The minimum optical phonon frequency, minimum direct gap and lattice parameter a of the 16 crystals of space group P3m1 that contain selenium in the following table are calculated values, obtained with PBEsol as implemented in GPAW.

| crystal | min. optical phonon at Γ (cm⁻¹) | minimum direct gap (eV) | a (Å) |
|---|---|---|---|
| Mg4TeSe3 | 32.72 | 1.61 | 4.304 |
| MgHgSe2 | 32.30 | 0.32 | 4.292 |
| Zn4TeSe3 | 36.46 | 0.51 | 4.054 |
| BeCd2Te2Se | 25.56 | 0.55 | 4.264 |
| MgZn2Se3 | 44.39 | 1.46 | 4.047 |
| Zn2Cd2Te3Se | 23.99 | 0.16 | 4.339 |
| ZnCd2Te2Se | 26.35 | 0.34 | 4.377 |
| MgZn3SeS3 | 42.61 | 1.79 | 3.882 |
| Zn3Cd3Se2S4 | 27.57 | 1.11 | 4.005 |
| MgZnSe2 | 50.62 | 1.58 | 4.085 |
| Zn2BeSeS2 | 55.42 | 1.95 | 3.736 |
| MgCd2Te2Se | 26.52 | 0.86 | 4.467 |
| ZnBeSe2 | 71.00 | 2.19 | 3.799 |
| CaZnSe2 | 33.04 | 1.35 | 4.226 |
| BaBeSe2 | 31.50 | 1.53 | 4.126 |
| MgZnCdSe3 | 37.87 | 0.99 | 4.155 |

At one end of the range stands ZnBeSe2, whose minimum optical phonon frequency of 71.00 cm⁻¹ is the highest in the table, and at the other end Zn2Cd2Te3Se, with 23.99 cm⁻¹. There is a general tendency for the lattice parameter a to be smaller in crystals whose minimum optical phonon frequency is higher. MgZnCdSe3 and Zn3Cd3Se2S4 go against this: MgZnCdSe3 has the higher minimum optical phonon frequency of the two (37.87 cm⁻¹ against 27.57 cm⁻¹), yet its lattice parameter a is larger (4.155 Å against 4.005 Å). For the 6 crystals that contain cadmium, the mean minimum optical phonon frequency comes to 27.98 cm⁻¹, and for the others to 43.01 cm⁻¹.